For 11 crystals that contain tellurium, the table gives the mean nearest-neighbour distance and Young's modulus, all calculated in SevenNet at the SevenNet-0+D3(BJ) level. Keep in mind that these results say nothing about whether each crystal can be made. Some are known only from calculations.

| crystal | structure | mean nearest-neighbour distance (Å) | Young's modulus (GPa) |
|---|---|---|---|
| MgTe | NiAs type | 2.95 | 50 |
| Sb2TeSe | P3m1 | 2.94 | 35 |
| InSbTe2S | R3m | 2.86 | 21 |
| HgTe | zinc blende | 2.84 | 18 |
| InTe | R3m | 2.83 | 20 |
| Sc2Sb2Te3Se3 | Cm | 2.78 | 39 |
| Mg2Zn3Cd2Te7 | R3m | 2.70 | 32 |
| Al2GaTl3TeSe5 | Cm | 2.51 | 26 |
| Mo2TeS3 | Imm2 | 2.45 | 46 |
| Al4TeSeS2 | P3m1 | 2.43 | 31 |
| Zn2BeCdTe2Se2 | Cmm2 | 2.41 | 44 |

Knowing the Young's modulus of a crystal here doesn't tell you much about its mean nearest-neighbour distance.